**Calculation record: effective electron mass, formation energy and effective hole mass of crystals of three elements**

This table contains 18 crystals of three elements. For each, the effective electron mass, formation energy and effective hole mass were calculated with r2SCAN in GPAW 26.7.0.

```
crystal	structure	electron mass (mₑ)	formation energy (eV/atom)	hole mass (mₑ)
Si3SnO8	P3m1	0.796	-2.462	2.180
SiGeO4	I4_1md	0.363	-2.287	1.284
SiGeO4	P312	0.581	-2.283	2.089
TiRuO3	Cc	1.411	-2.217	2.093
Na4Br3F	Pm-3m	0.382	-2.025	1.450
RbAgCl2	P-3m1	0.377	-1.363	1.658
Zr2As2S	P-3m1	0.505	-1.058	0.465
CaMg2Sb2	P-3m1	0.316	-0.888	0.249
SrAl2As2	P6_3/mmc	0.317	-0.826	0.188
Cd5HgS6	P3m1	0.132	-0.726	0.380
In4TeS3	C2/m	0.371	-0.620	0.610
MnCdTe2	Cm	0.179	-0.573	0.353
Al5Ga3As8	P3m1	0.147	-0.559	0.252
AlGa4As5	Imm2	0.072	-0.492	0.153
Al3Sb2As	Cm	0.137	-0.369	0.222
Al6Sb5P	Pm	0.221	-0.320	0.218
Ag3PS4	Pmn2_1	0.250	-0.273	0.969
Ti3SiC4	P-43m	0.777	-0.219	1.325
```

In the table, the effective electron mass of TiRuO3 (1.411 mₑ) is the largest, and that of AlGa4As5 (0.072 mₑ) the smallest. Crystals with a larger effective electron mass tend to have a larger effective hole mass. SrAl2As2 and Cd5HgS6 depart from this tendency. The effective electron mass of SrAl2As2 is larger (0.317 mₑ against 0.132 mₑ), but its effective hole mass is smaller (0.188 mₑ against 0.380 mₑ).